### Values of maximum gap near the Fermi level and substitution energy for arsenic-doped crystals that contain selenium

Listed here are 9 arsenic-doped crystals that contain selenium together with their maximum gap near the Fermi level and substitution energy. All values were obtained from r2SCAN+D3(BJ) calculations carried out in VASP.

| crystal | crystal structure | defect | max. gap near the Fermi level (eV) | substitution energy (eV) |
|---|---|---|---|---|
| WSeS | P-3m1 | As-doped, cell of 24 atoms | 0.8 | 1.536 |
| Se | P3_121 | As-doped, cell of 27 atoms | 0.5 | 0.511 |
| WMoSe2S2 | P3m1 | As-doped, cell of 24 atoms | 0.8 | 1.508 |
| ZrHf3Se8 | P2/m | As-doped, cell of 24 atoms | 0.4 | 2.294 |
| WTeSe | P6_3mc | As-doped, cell of 24 atoms | 0.6 | 1.385 |
| W4SeS7 | P3m1 | As-doped, cell of 36 atoms | 0.6 | 2.169 |
| Ga3In3Te4Se2 | Cm | As-doped, cell of 36 atoms | 0.6 | 1.151 |
| Sb2Se3 | Pnma | As-doped, cell of 40 atoms | 0.9 | 1.369 |
| In2SeS | Pm | As-doped, cell of 32 atoms | 0.7 | 1.877 |

Among these crystals, As-doped ZrHf3Se8 shows the highest substitution energy (2.294 eV), while As-doped Se shows the lowest (0.511 eV). A trend linking the maximum gap near the Fermi level to the substitution energy cannot be discerned among these values.

All defects considered are neutral. Their energies are given for atoms exchanged with the pure elements.